**Table of shortest interatomic distance and band gap for crystals with the zinc-blende structure**

Shortest interatomic distance and band gap were calculated for 11 crystals with the zinc-blende structure with PBE in the unnamed plane-wave code and are collected below.

```
crystal,shortest distance (Å),band gap (eV)
HgO,2.29,0.00
TiP,2.40,0.00
RhSb,2.56,0.00
InP,2.58,0.44
CuI,2.63,1.10
ZnTe,2.68,1.08
BiP,2.81,0.00
AgI,2.87,1.34
InSb,2.87,0.00
YSb,3.01,1.46
KI,3.46,3.90
```

In most rows a larger shortest interatomic distance goes with a larger band gap. Exception: InSb has the larger shortest interatomic distance (2.87 Å vs 2.63 Å for CuI), but its band gap is smaller (0.00 eV vs 1.10 eV). 3 crystals contain iodine. Their mean band gap is 2.11 eV, against 0.37 eV for the rest.